For 12 point defects in crystals that contain oxygen, change in volume per atom and distance to the site's neighbours were computed using HSE06 in the unnamed plane-wave code, and the results are collected below.

| crystal | crystal structure | defect | change in volume (%) | mean distance to neighbours (Å) |
|---|---|---|---|---|
| SiO2 | P4_12_12 | C-doped, cell of 48 atoms | -6.9 | 1.38 |
| V2O5 | C2/c | 10% N | 1.4 | 1.85 |
| CoPtO2 | R-3m | Zn-doped, cell of 28 atoms | 1.6 | 2.01 |
| BaTiO3 | Amm2 | 8.33% Zr | 1.0 | 2.09 |
| Nb4O5 | P4_2/nmc | 10% N | -0.4 | 2.12 |
| LuVO4 | I4_1/a | 3.12% Se | 4.3 | 2.22 |
| MgO | rock salt | Pt-doped, cell of 54 atoms | 1.5 | 2.23 |
| NbAlO4 | C2/m | Se-doped, cell of 48 atoms | 3.1 | 2.28 |
| La2MgHfO6 | P2_1/c | 4.17% N | 0.6 | 2.33 |
| SnO2 | rutile | 12.5% Se | 14.9 | 2.49 |
| BaRu2O6 | P-31m | 16.7% Cl | 9.9 | 2.56 |
| SrZrO3 | Pnma | 8.33% P | 8.2 | 2.56 |

The distance to the site's neighbours mostly follows the change in volume per atom: the larger the one, the larger the other, with some exceptions. Compare Zn-doped CoPtO2 with La2MgHfO6 with 4.17% N. The change in volume per atom of Zn-doped CoPtO2 is 1.6 %, that of La2MgHfO6 with 4.17% N 0.6 %, and yet the distance to the site's neighbours of Zn-doped CoPtO2 (2.01 Å) is smaller than that of La2MgHfO6 with 4.17% N (2.33 Å).